Minimum direct gaps computed for crystals of four elements

Listed below are the minimum direct gaps of 7 crystals of four elements, as calculated using PBEsol0 and the VASP code. The structures entering these calculations had been optimized with LDA. Only the mean atomic mass is taken directly from the formula rather than from the calculations.

| crystal | minimum direct gap (eV) | mean atomic mass (u) |
|---|---|---|
| YScIn2N4 (P2/m) | 4.10 | 52 |
| Y6ScInN8 (C2/m) | 2.22 | 50 |
| AlGa2InS6 (R3) | 3.00 | 47 |
| ZnCu2SiS4 (I-42m) | 3.35 | 44 |
| Li2HfMoO6 (R-3) | 4.46 | 38 |
| Li2MoSnO6 (R-3) | 4.81 | 32 |
| ScAl2GaN4 (P3m1) | 4.96 | 28 |

Of all entries, ScAl2GaN4 shows the largest minimum direct gap, 4.96 eV, and Y6ScInN8 the smallest, 2.22 eV. As a rule, though not without exceptions, crystals whose mean atomic mass is higher have a smaller minimum direct gap. An exception is YScIn2N4: its mean atomic mass (52 u) is higher than that of AlGa2InS6 (47 u), yet its minimum direct gap (4.10 eV) is larger than that of AlGa2InS6 (3.00 eV). Separating the 3 crystals that contain indium from the others gives mean values of the minimum direct gap of 3.11 eV and 4.39 eV, respectively.

Whether each of these crystals can actually be prepared lies outside the scope of such calculations, and several of them are known only as hypothetical structures.